Using r2SCAN in VASP 6.6.1, we calculated the distance to the site's neighbours and gap between filled and empty levels of 6 yttrium-doped crystals that contain sulfur, and the results are listed below.

| crystal | crystal structure | defect | mean distance to neighbours (Å) | gap between filled and empty levels (eV) |
|---|---|---|---|---|
| CaLa2S4 | I-42d | Y-doped, cell of 28 atoms | 2.94 | 0.000 |
| Cu2ZnSnS4 | I-42m | Y-doped, cell of 32 atoms | 2.58 | 0.000 |
| LuScB2S6 | R-3 | Y-doped, cell of 40 atoms | 2.74 | 2.002 |
| MgSc2S4 | spinel | Y-doped, cell of 28 atoms | 2.71 | 2.020 |
| RbLaS2 | R-3m | Y-doped, cell of 28 atoms | 2.80 | 2.957 |
| KLaSiS4 | P2_1/m | Y-doped, cell of 28 atoms | 2.81 | 3.074 |

In this table, distance to the site's neighbours and gap between filled and empty levels show no clear relation to each other.